# Calculated mean nearest-neighbour distance and electron affinity of films that contain sulfur

The table below lists the mean nearest-neighbour distance and electron affinity of 14 films that contain sulfur, all calculated at the r2SCAN level with the unnamed plane-wave code.

```
crystal              crystal structure                    film  mean nearest-neighbour distance (Å)  electron affinity (eV)
PbS(001)                     rock salt                   9.0 Å                                2.878                   3.325
CsCrS2(11-20)                     R-3m                   5.5 Å                                2.590                   2.658
CdHg2Se2S(100)                  Cmc2_1                   6.4 Å                                2.568                   4.258
Ga10Hg5Se6S4(010)                    –   9 Å, S at the surface                                2.513                   4.008
Mg2Hg2SeS3(11-20)                  R3m                   6.3 Å                                2.436                   3.988
Mg2ZnSe2S(100)                  Cmc2_1                  12.3 Å                                2.429                   3.084
LiCuS(101)                    P4_2/mmc                   9.5 Å                                2.336                   2.337
Zn3CdS4(11-20)                       –   8 Å, S at the surface                                2.305                   3.673
Mg2AlAgS4(100)                   I-42m                  11.3 Å                                2.302                   4.487
AgGaS2(110)                      I-42d                   6.0 Å                                2.283                   3.806
CuAsS(100)                        Pnma                  16.9 Å                                2.255                   4.207
RuS2(001)                         Pa-3                   5.6 Å                                2.205                   4.031
Zn7Al7P5S7N2(11-20)                  –  13 Å, N at the surface                                2.182                   3.316
SrSO3(010)                      P2_1/m                  10.5 Å                                1.731                   1.501
```

Within this table, the mean nearest-neighbour distance and the electron affinity show no clear relation to one another. The extremes of electron affinity are found in Mg2AlAgS4(100) (4.487 eV) and SrSO3(010) (1.501 eV). A similar mean nearest-neighbour distance does not guarantee a similar electron affinity: LiCuS(101) (2.336 Å) and Mg2AlAgS4(100) (2.302 Å) have electron affinities of 2.337 eV and 4.487 eV respectively. Those crystals that contain mercury, 3 in number, average 4.085 eV in electron affinity, whereas the rest average 3.311 eV.